Computed densities of states near the Fermi level for crystals of space group Pm-3n

Using PW91 in FLEUR MaX-R8.1, we computed the densities of states near the Fermi level of 10 crystals of space group Pm-3n. The table summarizes what came out. Before these calculations, all structures had been relaxed with PBEsol. Unlike the other columns, the mean atomic mass needs no calculation, since the formula alone determines it.

| crystal | DOS within 0.2 eV of the Fermi level (states/eV per atom) | mean atomic mass (u) |
|---|---|---|
| Nb3In | 1.544 | 98 |
| Nb3Ga | 1.478 | 87 |
| Nb3Sn | 1.447 | 99 |
| Nb3Tl | 1.438 | 121 |
| Nb3Pb | 1.367 | 121 |
| Nb3Si | 1.263 | 77 |
| VPb3 | 0.787 | 168 |
| VSi3 | 0.561 | 34 |
| VGe3 | 0.534 | 67 |
| Ta3Sb | 0.346 | 166 |

The density of states near the Fermi level spans a range from 0.346 states/eV per atom for Ta3Sb up to 1.544 states/eV per atom for Nb3In. The density of states near the Fermi level and the mean atomic mass of these crystals do not follow each other in any clear way. Group the rows into the 6 crystals that contain niobium and the rest. The first group has a mean density of states near the Fermi level of 1.423 states/eV per atom, the second a mean of 0.557 states/eV per atom.